The table below lists the lattice parameter a, density and formation energy of 7 crystals of space group P3, all calculated with PBE in Quantum ESPRESSO 7.5. As a rule, PBE overestimates volumes slightly, so the densities come out slightly low.

```
crystal   a (Å)  density (g/cm³)  formation energy (eV/atom)
Si3CO8    4.750              2.3                      -2.244
Si3GeO8   5.116              2.4                      -2.479
TiWCN     5.148              9.8                      -0.569
Pd6SiGe2  6.684              9.9                      -0.574
Si9Sn2C   6.659              3.4                       0.149
Si3C      5.994              2.7                       0.166
Si3SnO8   5.236              2.6                      -2.400
```

In this set, Pd6SiGe2 has the largest lattice parameter a, 6.684 Å, and Si3CO8 the smallest, 4.750 Å. Looking down the columns, crystals with a higher density usually also show a larger lattice parameter a. For TiWCN and Si3C, the density is 9.8 g/cm³ and 2.7 g/cm³, and the lattice parameter a is 5.148 Å and 5.994 Å. Here the crystal with the higher density has the smaller lattice parameter a, against the tendency.